Table: surface energy and mean nearest-neighbour distance of films with (110) faces that contain palladium

The table lists surface energy and mean nearest-neighbour distance for 9 films with (110) faces that contain palladium. All values were calculated with MACE-MPA-0 in MACE.

| crystal | crystal structure | film | surface energy (J/m²) | mean nearest-neighbour distance (Å) |
|---|---|---|---|---|
| PdSe2(110) | Pa-3 | 9.0 Å | 0.5 | 2.449 |
| SrPd2BiP(110) | I4mm | 6.6 Å | 0.6 | 2.615 |
| LiInAgPd(110) | F-43m | 4.5 Å | 0.8 | 2.779 |
| NiPdSi2(110) | Pmc2_1 | 8.8 Å | 1.3 | 2.323 |
| MnCoPd2(110) | Pmmm | 4.4 Å | 1.5 | 2.546 |
| Hf2Pd(110) | I4/mmm | 9.2 Å | 1.6 | 2.772 |
| Fe2PdPt(110) | Pmmm | 8.7 Å | 1.6 | 2.639 |
| NiPd(110) | P4/mmm | 7.5 Å | 1.8 | 2.563 |
| Co2Pd(110) | I4/mmm | 7.5 Å | 1.8 | 2.410 |

Knowing the mean nearest-neighbour distance of a crystal here does not help to guess its surface energy. LiInAgPd(110) and Hf2Pd(110) have nearly the same mean nearest-neighbour distance: 2.779 Å and 2.772 Å. Their surface energy differs clearly: 0.8 J/m² against 1.6 J/m².